**Crystals of space group P6_3/mmc that contain carbon: mean nearest-neighbour distance, formation energy and density**

The mean nearest-neighbour distance, formation energy and density given here for 11 crystals of space group P6_3/mmc that contain carbon are computed values. They come from PBE calculations carried out with GPAW. The mean atomic mass is given for reference. It is obtained from the formula, not from the calculations.

```
crystal	mean nearest-neighbour distance (Å)	formation energy (eV/atom)	mean atomic mass (u)	density (g/cm³)
AlW3C2	2.24	0.09	100	13.256
Hf2PbC	2.51	-0.66	144	13.122
Ta3AlC2	2.31	-0.62	99	12.283
Hf2InC	2.50	-0.74	121	11.258
HfC	2.23	-0.71	95	10.558
Ru2C3	1.88	0.52	48	8.488
GaMo2C	2.28	-0.18	68	8.478
Ta2Al3C4	2.06	-0.30	55	7.994
Ti2GeC	2.28	-0.85	45	5.572
V2AlC	2.20	-0.54	35	4.834
Zr2Al3C4	2.12	-0.54	35	4.753
```

Of all crystals listed, Hf2PbC has the largest mean nearest-neighbour distance (2.51 Å). Ru2C3 has the smallest mean nearest-neighbour distance (1.88 Å). Sorting by mean nearest-neighbour distance roughly sorts the crystals by mean atomic mass as well. Where the mean nearest-neighbour distance is larger, the mean atomic mass is usually higher. Ti2GeC and HfC run against this trend. Ti2GeC has the larger mean nearest-neighbour distance (2.28 Å against 2.23 Å). Yet its mean atomic mass is lower, at 45 u against 95 u.